Computed longitudinal speed of sound, estimated Vickers hardness and elastic constant C33 for a set of crystals of three elements

What follows is a table of longitudinal speed of sound, estimated Vickers hardness and elastic constant C33 for 9 crystals of three elements, computed with UPET 0.3.1 at the PET-MAD-S 1.6 level. The mean atomic mass in the table is not a result of the calculations but follows directly from the chemical formula.

| crystal | structure | longitudinal speed of sound (km/s) | mean atomic mass (u) | estimated Vickers hardness (GPa) | C33 (GPa) |
|---|---|---|---|---|---|
| In5Sb3As2 | R3m | 3.68 | 108.9 | 3.2 | 87.11 |
| Al5In3Sb8 | P3m1 | 4.11 | 90.8 | 3.7 | 97.60 |
| In5As4P | R3m | 4.09 | 90.5 | 3.7 | 103.75 |
| In5As3P2 | R3m | 4.24 | 86.1 | 3.9 | 108.00 |
| GaAlSb2 | P3m1 | 4.31 | 85.1 | 4.4 | 109.31 |
| Ga3As2P | P3m1 | 5.04 | 65.0 | 6.5 | 142.00 |
| Al4PN3 | P3m1 | 9.26 | 22.6 | 12.1 | 313.12 |
| GaBP2 | P-4m2 | 7.80 | 35.6 | 12.9 | 232.28 |
| Al6PN5 | P3m1 | 9.56 | 21.9 | 13.7 | 328.07 |

Without a single exception, arranging the crystals by mean atomic mass reverses their arrangement by elastic constant C33. Among the crystals listed, the highest elastic constant C33 belongs to Al6PN5 (328.07 GPa) and the lowest elastic constant C33 to In5Sb3As2 (87.11 GPa). Splitting the table into the 4 crystals that contain indium and all others gives mean elastic constants C33 of 99.11 GPa and 224.96 GPa, respectively.